**Ionisation energy, band gap and electron affinity of films with (110) faces**

For 6 films with (110) faces, we calculate the ionisation energy, band gap and electron affinity with rev-vdW-DF2, running the calculations in VASP, and collect the results in the table below. The structures come from an earlier relaxation with PBEsol.

| crystal | crystal structure | film | ionisation energy (eV) | band gap (eV) | electron affinity (eV) |
|---|---|---|---|---|---|
| KH(110) | rock salt | 15.9 Å | 3.58 | 2.2 | 1.3 |
| YAl2N3(110) | Cmc2_1 | 5.0 Å | 3.73 | 1.5 | 2.2 |
| Pb2TeS(110) | P4/mmm | 9.4 Å | 4.42 | 0.2 | 4.3 |
| Si(110) | diamond | 9.6 Å, H-capped | 4.89 | 1.1 | 3.8 |
| ZnSnP2(110) | I-42d | 8.0 Å | 5.31 | 0.6 | 4.7 |
| ZnSe(110) | zinc blende | 13.9 Å | 5.79 | 1.6 | 4.2 |

Where the electron affinity is larger, the band gap tends to be smaller. The trend does not hold for ZnSnP2(110) and Pb2TeS(110). The electron affinity of ZnSnP2(110) (4.7 eV) exceeds that of Pb2TeS(110) (4.3 eV), while the band gap of ZnSnP2(110) (0.6 eV) is larger than the 0.2 eV of Pb2TeS(110). No crystal here has a band gap above that of KH(110), 2.2 eV, and none falls below that of Pb2TeS(110), 0.2 eV.